### Mean nearest-neighbour distance and density of states near the Fermi level of crystals of space group P4/nmm that contain silicon from calculation

The mean nearest-neighbour distance and density of states near the Fermi level in this table belong to 14 crystals of space group P4/nmm that contain silicon and result from calculations with r2SCAN in VASP 6.6.1. The formula alone fixes the mean atomic mass, so this column does not come from the calculations.

```json
[
  {"crystal": "PtSi", "mean nearest-neighbour distance (Å)": 2.414, "mean atomic mass (u)": 112, "DOS within 0.2 eV of the Fermi level (states/eV per atom)": 0.123},
  {"crystal": "PdSi", "mean nearest-neighbour distance (Å)": 2.449, "mean atomic mass (u)": 67, "DOS within 0.2 eV of the Fermi level (states/eV per atom)": 0.229},
  {"crystal": "ZrCuSi2", "mean nearest-neighbour distance (Å)": 2.534, "mean atomic mass (u)": 53, "DOS within 0.2 eV of the Fermi level (states/eV per atom)": 0.370},
  {"crystal": "YIr2Si2", "mean nearest-neighbour distance (Å)": 2.539, "mean atomic mass (u)": 106, "DOS within 0.2 eV of the Fermi level (states/eV per atom)": 0.467},
  {"crystal": "NbSiP", "mean nearest-neighbour distance (Å)": 2.551, "mean atomic mass (u)": 51, "DOS within 0.2 eV of the Fermi level (states/eV per atom)": 0.218},
  {"crystal": "ZrCuSiAs", "mean nearest-neighbour distance (Å)": 2.588, "mean atomic mass (u)": 64, "DOS within 0.2 eV of the Fermi level (states/eV per atom)": 0.161},
  {"crystal": "HfVSi", "mean nearest-neighbour distance (Å)": 2.592, "mean atomic mass (u)": 86, "DOS within 0.2 eV of the Fermi level (states/eV per atom)": 0.405},
  {"crystal": "TaSiAs", "mean nearest-neighbour distance (Å)": 2.609, "mean atomic mass (u)": 95, "DOS within 0.2 eV of the Fermi level (states/eV per atom)": 0.240},
  {"crystal": "LaRuSi", "mean nearest-neighbour distance (Å)": 2.649, "mean atomic mass (u)": 89, "DOS within 0.2 eV of the Fermi level (states/eV per atom)": 0.701},
  {"crystal": "TiSi", "mean nearest-neighbour distance (Å)": 2.691, "mean atomic mass (u)": 38, "DOS within 0.2 eV of the Fermi level (states/eV per atom)": 0.938},
  {"crystal": "NaAlSi", "mean nearest-neighbour distance (Å)": 2.742, "mean atomic mass (u)": 26, "DOS within 0.2 eV of the Fermi level (states/eV per atom)": 0.105},
  {"crystal": "ZrTaSi", "mean nearest-neighbour distance (Å)": 2.746, "mean atomic mass (u)": 100, "DOS within 0.2 eV of the Fermi level (states/eV per atom)": 0.405},
  {"crystal": "NaCdSi", "mean nearest-neighbour distance (Å)": 2.866, "mean atomic mass (u)": 54, "DOS within 0.2 eV of the Fermi level (states/eV per atom)": 0.357},
  {"crystal": "BaMgSi", "mean nearest-neighbour distance (Å)": 3.027, "mean atomic mass (u)": 63, "DOS within 0.2 eV of the Fermi level (states/eV per atom)": 0.094}
]
```

TiSi has the highest density of states near the Fermi level in the table, 0.938 states/eV per atom, and BaMgSi has the lowest, 0.094 states/eV per atom. In this table the density of states near the Fermi level does not follow the mean atomic mass in any clear way.